This log entry collects the Young's modulus, maximum zone-centre phonon frequency without LO shift and elastic constant C44 of 11 crystals of space group Im-3m, calculated at the PET-MAD-S 1.6 level in UPET.

| crystal | Young's modulus (GPa) | max. phonon at Γ, no LO shift (cm⁻¹) | C44 (GPa) |
|---|---|---|---|
| Lu3ScAg4 | 87.54 | 164.29 | 43.43 |
| Ta3W5 | 215.50 | 181.40 | 85.05 |
| Ta7Nb | 88.04 | 171.58 | 43.81 |
| V3W5 | 244.93 | 270.67 | 93.01 |
| Cs3RbF4 | 28.42 | 152.46 | 2.74 |
| Cs4ZnCl6 | 23.65 | 212.47 | 12.37 |
| Ga3Ir4Si | 67.05 | 227.12 | 72.28 |
| Cs3RbCl4 | 30.13 | 127.89 | 10.40 |
| Nb3W5 | 212.82 | 223.31 | 81.15 |
| ZrV3Rh12 | 333.14 | 251.73 | 165.05 |
| Ti3W5 | 165.21 | 283.58 | 68.79 |

The highest elastic constant C44 in the table belongs to ZrV3Rh12 (165.05 GPa), the lowest elastic constant C44 to Cs3RbF4 (2.74 GPa). There is a general tendency for a higher Young's modulus to come with a higher elastic constant C44. An exception is Ta7Nb against Ga3Ir4Si. Its Young's modulus is higher (88.04 GPa against 67.05 GPa), yet its elastic constant C44 is lower (43.81 GPa against 72.28 GPa). Averaged over the 3 crystals that contain caesium, the elastic constant C44 is 8.50 GPa. The remaining crystals average 81.57 GPa. No steady trend in elastic constant C44 appears down the group, as the series V3W5 93.01 GPa, Nb3W5 81.15 GPa, Ta3W5 85.05 GPa shows.